Crystals that contain arsenic and their Poisson's ratio, Debye temperature and mean nearest-neighbour distance

Here we have 19 crystals that contain arsenic, and for each of them the Poisson's ratio, Debye temperature and mean nearest-neighbour distance as calculated with PBEsol. The calculations were run in the unnamed plane-wave code.

| crystal | structure | Poisson's ratio | elastic Debye temperature (K) | mean nearest-neighbour distance (Å) |
|---|---|---|---|---|
| AlB4As2P3 | R3m | 0.21 | 671.45 | 2.03 |
| AsNO | I2_12_12_1 | 0.23 | 348.41 | 1.75 |
| Sc2AsSe | R-3m | 0.24 | 407.20 | 2.68 |
| Ga5AsP4 | Cm | 0.24 | 409.50 | 2.36 |
| Zn2SiGeAs4 | I-4 | 0.25 | 341.99 | 2.39 |
| AlGa2Sb2As | C222_1 | 0.26 | 285.90 | 2.53 |
| Ga3InSb2As2 | P3m1 | 0.27 | 260.08 | 2.56 |
| Al3Ga2InAs2P4 | Cm | 0.27 | 392.84 | 2.39 |
| AlGaInAs3 | P3m1 | 0.27 | 304.24 | 2.48 |
| GaInAsP | P-4m2 | 0.27 | 309.35 | 2.47 |
| Sr6Li2SbAsO12 | R-3 | 0.27 | 448.64 | 2.09 |
| AlGaIn2As2P2 | Fmm2 | 0.28 | 318.35 | 2.45 |
| AlGaIn3As5 | Cm | 0.28 | 275.04 | 2.51 |
| Al2In4AsP5 | Pmm2 | 0.29 | 328.79 | 2.47 |
| Cd2Si2AsP3 | C2 | 0.29 | 354.75 | 2.34 |
| ZnInAsTe | R3m | 0.30 | 228.04 | 2.53 |
| Fe3As | Pm-3n | 0.30 | 453.97 | 2.33 |
| Th2AsP | P4/mmm | 0.31 | 254.15 | 3.08 |
| Ga2InAsN2 | P3m1 | 0.32 | 359.47 | 2.10 |

Of all the crystals listed, Th2AsP has the largest mean nearest-neighbour distance (3.08 Å) and AsNO the smallest (1.75 Å). On the whole, crystals with a higher Debye temperature have a smaller mean nearest-neighbour distance, though there are exceptions. Sc2AsSe does not fit this tendency: its Debye temperature is higher than that of AlGaIn2As2P2 (407.20 K against 318.35 K), yet its mean nearest-neighbour distance is larger (2.68 Å against 2.45 Å). By Debye temperature alone, AsNO (348.41 K) and Cd2Si2AsP3 (354.75 K) are hard to tell apart. Their mean nearest-neighbour distances, 1.75 Å and 2.34 Å, are clearly different.